## Table of Young's modulus and density of states at the Fermi level: crystals of two elements

Here you will find 9 crystals of two elements together with their Young's modulus and density of states at the Fermi level. Every value comes from a PBEsol calculation run in the unnamed plane-wave code.

| crystal | structure | Young's modulus (GPa) | DOS at the Fermi level (states/eV per atom) |
|---|---|---|---|
| HfV2 | cubic Laves | 13.1 | 2.13 |
| InBi | zinc blende | 38.1 | 0.09 |
| InS | rock salt | 41.5 | 0.53 |
| MnTe | rock salt | 81.4 | 0.74 |
| ScAs | rock salt | 142.1 | 0.13 |
| CuRh | WC type | 212.9 | 1.29 |
| Co4N | Pm-3m | 295.8 | 1.48 |
| MoO3 | ReO3 type | 301.1 | 0.17 |
| Mn4N | Pm-3m | 391.1 | 1.04 |

In this table, Young's modulus and density of states at the Fermi level do not appear to be related in any clear way. Among the crystals in the table, HfV2 has the highest density of states at the Fermi level at 2.13 states/eV per atom, and InBi has the lowest at 0.09 states/eV per atom. With a Young's modulus of 295.8 GPa for Co4N and 301.1 GPa for MoO3, the two are almost equal in Young's modulus. Their density of states at the Fermi level values, 1.48 states/eV per atom and 0.17 states/eV per atom, are not.